# Defect formation energy, maximum atomic spin moment and gap between filled and empty levels of nitrogen interstitials in crystals that contain nitrogen

We look at 8 nitrogen interstitials in crystals that contain nitrogen. The table gives their defect formation energy, maximum atomic spin moment and gap between filled and empty levels. The values were calculated in GPAW 26.7.0 with PBEsol.

| crystal | crystal structure | defect | defect formation energy (eV) | max. spin moment of an atom (μB) | gap between filled and empty levels (eV) |
|---|---|---|---|---|---|
| Ge3N4 | P31c | N interstitial, cell of 29 atoms | 4.0 | 0.17 | 0.669 |
| InAlN2 | P3m1 | N interstitial, cell of 37 atoms | 3.0 | 0.15 | 0.432 |
| MgGeN2 | R3m | N interstitial, cell of 29 atoms | 2.9 | 0.14 | 0.178 |
| HfSi5N8 | I-4 | N interstitial, cell of 29 atoms | 2.6 | 0.14 | 0.162 |
| AlN | wurtzite | N interstitial, −0.5% biaxial strain in the (0001) plane, cell of 37 atoms | 4.9 | 0.22 | 0.151 |
| Si3N4 | I-43d | N interstitial, cell of 29 atoms | 6.7 | 0.18 | 0.103 |
| BN | wurtzite | N interstitial, cell of 37 atoms | 11.4 | 0.21 | 0.000 |
| Ca6MnN5 | P6_3/mcm | N interstitial, cell of 25 atoms | −0.4 | 1.50 | 0.000 |

As a rule, the maximum atomic spin moment is smaller in the crystals whose gap between filled and empty levels is larger. The rule is not strict. The N interstitial in Ge3N4 has a larger gap between filled and empty levels than the N interstitial in HfSi5N8 (0.669 eV against 0.162 eV). Yet its maximum atomic spin moment is larger: 0.17 μB against 0.14 μB. Each defect is neutral. Its energy assumes that atoms are exchanged with the pure elements.